For this table we took 14 crystals that contain gallium and ran r2SCAN calculations in GPAW 26.7.0 to get their minimum direct gaps. The structures we used had already been relaxed with PBEsol, a different method from the one used here. We did not compute the mean atomic mass. We just read it off the chemical formula. Calculations like these did not tell us whether all of these crystals can be made, and some of them exist only on paper.

| crystal | structure | minimum direct gap (eV) | mean atomic mass (u) |
|---|---|---|---|
| Al2GaBN4 | P3m1 | 4.03 | 23.82 |
| GaAlN2 | P4/mmm | 2.79 | 31.18 |
| LiGaS2 | Pna2_1 | 3.57 | 35.20 |
| Al2GaP3 | I-4m2 | 2.20 | 36.10 |
| ScGa2InO6 | P-3m1 | 2.93 | 39.52 |
| GaAlP2 | P3m1 | 2.11 | 39.66 |
| YGaN2 | Cm | 1.82 | 46.66 |
| Ga2InN3 | I-4m2 | 1.12 | 49.38 |
| ZnGaPS | R3m | 2.45 | 49.53 |
| AlGaIn2S6 | P-6m2 | 0.85 | 51.87 |
| Al4Ga2As5P | P3m1 | 1.54 | 54.41 |
| Lu2AlGaS5O | Cm | 1.38 | 62.29 |
| Ga2InAs3 | I-4m2 | 0.54 | 79.84 |
| Al2Ga3InSb6 | P3m1 | 0.34 | 92.38 |

We saw mean atomic mass run against minimum direct gap in the main, so that a larger minimum direct gap usually went with a lower mean atomic mass. An exception we marked was ZnGaPS. Its minimum direct gap of 2.45 eV was larger than the 2.11 eV of GaAlP2, but its mean atomic mass of 49.53 u came out higher than the 39.66 u of GaAlP2. For minimum direct gap, the range ran from 0.34 eV for Al2Ga3InSb6 up to 4.03 eV for Al2GaBN4. When we split the table, the 5 crystals that contain indium averaged a minimum direct gap of 1.16 eV and the rest one of 2.43 eV.